Computed density of states near the Fermi level and net spin moment per atom of selected crystals of space group Pmm2

For this report I calculated the density of states near the Fermi level and net spin moment per atom of 11 crystals of space group Pmm2, using r2SCAN in VASP 6.6.1, and the results are gathered in the table below. The geometries come from an earlier relaxation with PBEsol. Unlike the other columns, the mean atomic mass comes straight from the formula rather than from the calculations.

```
crystal      mean atomic mass (u)  DOS within 0.2 eV of the Fermi level (states/eV per atom)  net moment per atom (μB)
MnFeCoNi                    57.10                                                       0.73                      2.08
FeNi                        57.27                                                       0.66                      1.74
Co2NiRh                     69.87                                                       0.64                      1.34
FeCo2Ni4Au                  75.68                                                       0.63                      1.15
MnFeCo2Ni4                  57.93                                                       0.63                      1.54
Fe2Ni2PdPt3                115.09                                                       0.61                      1.25
MnFeCo2Pd4                  81.79                                                       0.59                      1.50
Fe2Ni3PdPt2                 98.04                                                       0.58                      1.28
MnFeCo2Pt4                 126.12                                                       0.55                      1.51
MnAg3                       94.64                                                       0.43                      1.07
VAgSeO                      63.45                                                       0.36                      0.49
```

MnFeCoNi comes out with the largest net spin moment per atom in the table, 2.08 μB, whilst VAgSeO has the smallest net spin moment per atom, 0.49 μB. There is a general tendency for the density of states near the Fermi level to be higher where the net spin moment per atom is larger. MnFeCo2Pt4 goes against this. Its net spin moment per atom is larger than that of FeCo2Ni4Au (1.51 μB against 1.15 μB), yet its density of states near the Fermi level is lower (0.55 states/eV per atom against 0.63 states/eV per atom).